## Density, mean nearest-neighbour distance and formation energy of crystals of space group R-3

For 9 crystals of space group R-3, the table gives density, mean nearest-neighbour distance and formation energy as calculated with MACE-MPA-0 in MACE. The formula alone fixes the mean atomic mass, so it is not a result of the calculations.

| crystal | mean atomic mass (u) | density (g/cm³) | mean nearest-neighbour distance (Å) | formation energy (eV/atom) |
|---|---|---|---|---|
| La3LuO6 | 68.8 | 6.602 | 2.29 | -3.68 |
| Hf8O13 | 77.9 | 9.042 | 2.08 | -3.24 |
| Zr8O13 | 44.7 | 5.093 | 2.09 | -3.13 |
| Ti8O13 | 28.1 | 3.968 | 1.94 | -3.08 |
| Ba2TaBiO6 | 76.1 | 7.736 | 2.20 | -2.70 |
| Ti3SnO8 | 32.5 | 5.270 | 2.00 | -2.65 |
| Mg3TeO6 | 29.7 | 4.330 | 1.97 | -2.30 |
| GeSn3O8 | 46.4 | 7.132 | 1.99 | -1.68 |
| Li2IrReO6 | 48.8 | 7.870 | 1.94 | -1.63 |

In the series Ti8O13 1.94 Å, Zr8O13 2.09 Å, Hf8O13 2.08 Å, one element moves down its group, but the mean nearest-neighbour distance does not change in one direction throughout. As a rule, where the mean nearest-neighbour distance is larger, the formation energy is lower.

Against this tendency, GeSn3O8 has a larger mean nearest-neighbour distance than Ti8O13 (1.99 Å against 1.94 Å) and yet a higher formation energy (-1.68 eV/atom against -3.08 eV/atom). Similar mean nearest-neighbour distance does not mean similar formation energy: Ti3SnO8 and GeSn3O8 have 2.00 Å and 1.99 Å, but -2.65 eV/atom and -1.68 eV/atom.